Crystals of space group P6_3mc that contain carbon: density and lattice parameter a

The values in the table are not measured but calculated: density and lattice parameter a for 17 crystals of space group P6_3mc that contain carbon, obtained with SevenNet-l3i5 in SevenNet. No calculation is needed for the mean atomic mass, which is determined by the formula alone.

| crystal | density (g/cm³) | a (Å) | mean atomic mass (u) |
|---|---|---|---|
| NbGaC2 | 5.886 | 3.519 | 46.7 |
| TaC | 11.396 | 3.454 | 96.5 |
| TaRuCN | 10.679 | 3.148 | 77.0 |
| HfC | 10.691 | 3.841 | 95.3 |
| SiPbC2 | 7.668 | 3.361 | 64.8 |
| VGaC2 | 4.957 | 3.277 | 36.2 |
| SiSnC2 | 5.361 | 3.330 | 42.7 |
| SnC | 6.632 | 3.589 | 65.4 |
| RuMoCN | 8.607 | 2.969 | 55.8 |
| CrRuCN | 7.691 | 2.906 | 44.8 |
| MoSiC2 | 5.327 | 3.045 | 37.0 |
| CuCSN | 2.885 | 3.842 | 30.4 |
| WSiC2 | 8.553 | 3.067 | 59.0 |
| WC | 12.921 | 3.078 | 97.9 |
| ZrSiC2 | 4.295 | 3.345 | 35.8 |
| TaGaC2 | 8.605 | 3.488 | 68.7 |
| MoC | 7.352 | 3.607 | 54.0 |

Of the crystals in the table, CuCSN has the largest lattice parameter a, 3.842 Å, and CrRuCN the smallest, 2.906 Å. For this set, the density and the lattice parameter a appear to be unrelated. A mean lattice parameter a of 3.008 Å is found for the 3 crystals that contain ruthenium, and one of 3.417 Å for the rest. These results do not settle whether each crystal can be made, and a few of them exist only on paper.